Calculated volume per atom, effective hole mass and density of crystals that contain carbon

For 7 crystals that contain carbon, the volume per atom, effective hole mass and density given below were calculated at the AM05 level using Quantum ESPRESSO.

| crystal | structure | volume per atom (Å³) | hole mass (mₑ) | density (g/cm³) |
|---|---|---|---|---|
| CaP2C | R-3m | 26.731 | 0.225 | 1.771 |
| CaC2 | I4/mmm | 15.664 | 2.403 | 2.265 |
| CaAs2C | R-3m | 29.927 | 0.185 | 2.801 |
| TiSiC2 | P-4m2 | 11.651 | 1.187 | 3.562 |
| ZrSiC2 | P6_3mc | 13.135 | 0.692 | 4.530 |
| GeSiC2 | P-4m2 | 11.105 | 0.408 | 4.663 |
| HfSiC2 | P6_3mc | 13.040 | 1.309 | 7.341 |

Density and volume per atom broadly run against each other in this set, with a higher density usually matched by a smaller volume per atom. The tendency does not hold for CaAs2C compared with CaP2C. Although the density of CaAs2C is higher, 2.801 g/cm³ as opposed to 1.771 g/cm³, its volume per atom of 29.927 Å³ is larger than the 26.731 Å³ of CaP2C. That CaAs2C is denser than CaP2C while having the larger volume per atom is explained by atomic mass alone. Its atoms average 50.48 u, whereas those of CaP2C average 28.51 u. Separating the table into the 3 crystals that contain calcium and the rest gives mean values of density of 2.279 g/cm³ and 5.024 g/cm³, respectively.